For 13 crystals of space group Cm the table gives minimum direct gaps. The numbers were calculated with PBE, run in CP2K 2026.2. Structure relaxation was done first, with PBEsol, and the values here build on those structures. The mean atomic mass is not a calculated result. It follows directly from the formula.

```
crystal       mean atomic mass (u)  minimum direct gap (eV)
TiSiC2                       24.99                    0.959
HfSi2GeSn2N8                 46.91                    1.156
GaInBN3                      39.56                    1.299
TiSn3Se2S6                   62.86                    0.207
ZrSn3Se2S6                   66.47                    0.325
HfSn3Se2S6                   73.74                    0.399
Ga3AlAs4                     66.98                    0.676
Al6Sb3As2P                   59.00                    0.437
Si2Ge3Sn                     65.46                    0.605
YSc3B2N6                     27.45                    2.318
AlGa3P2N2                    40.76                    0.443
Si3GeO8                      23.74                    4.996
YAl3N4                       28.23                    3.113
```

On the whole, the crystals with a larger minimum direct gap are the ones with a lower mean atomic mass. Compare Ga3AlAs4 and TiSn3Se2S6. The minimum direct gap of Ga3AlAs4 is larger (0.676 eV against 0.207 eV), but its mean atomic mass is higher (66.98 u against 62.86 u). GaInBN3 and TiSiC2 likewise go against the tendency. Although GaInBN3 has a larger minimum direct gap than TiSiC2 (1.299 eV and 0.959 eV), the mean atomic mass of GaInBN3 is higher (39.56 u and 24.99 u). Whether all of these crystals can be made is not something these calculations show. Some exist only on paper so far.